**Sheets that contain tellurium: electron affinity, band gap and ionisation energy**

For 12 sheets that contain tellurium, electron affinity, band gap and ionisation energy were calculated with LDA in GPAW, and the table gives the results. The crystal structures were relaxed beforehand with r2SCAN+rVV10.

| crystal | form | electron affinity (eV) | band gap (eV) | ionisation energy (eV) |
|---|---|---|---|---|
| ScInTe3 | 2 layers | 4.915 | 0.42 | 5.3 |
| Sb4Te3Se3 | 2 layers | 4.787 | 0.23 | 5.0 |
| SnBiSbTe4 | single layer | 4.562 | 0.65 | 5.2 |
| GeSnBi4Te8 | 2 layers | 4.327 | 0.63 | 5.0 |
| PbPTe3 | single layer | 4.320 | 1.05 | 5.4 |
| GeSnSb4Te8 | 2 layers | 4.267 | 0.44 | 4.7 |
| WMoTe4 | 3 layers | 4.045 | 1.04 | 5.1 |
| W2Te3S | single layer | 3.960 | 1.10 | 5.1 |
| WTe2 | 3 layers | 3.943 | 1.00 | 4.9 |
| SnTe | 3 layers | 3.827 | 0.53 | 4.4 |
| Sn2TeSe | 2 layers | 3.729 | 0.82 | 4.6 |
| Ge2TeSe | 2 layers | 3.686 | 0.89 | 4.6 |

Of all entries, ScInTe3 has the largest electron affinity (4.915 eV) and Ge2TeSe the smallest (3.686 eV). Broadly, ionisation energy rises with electron affinity. An exception is Sb4Te3Se3. Its electron affinity, 4.787 eV, is larger than that of PbPTe3, 4.320 eV, but its ionisation energy, 5.0 eV, is lower than the 5.4 eV of PbPTe3. The 3 crystals that contain antimony have a mean electron affinity of 4.539 eV, the others one of 4.084 eV.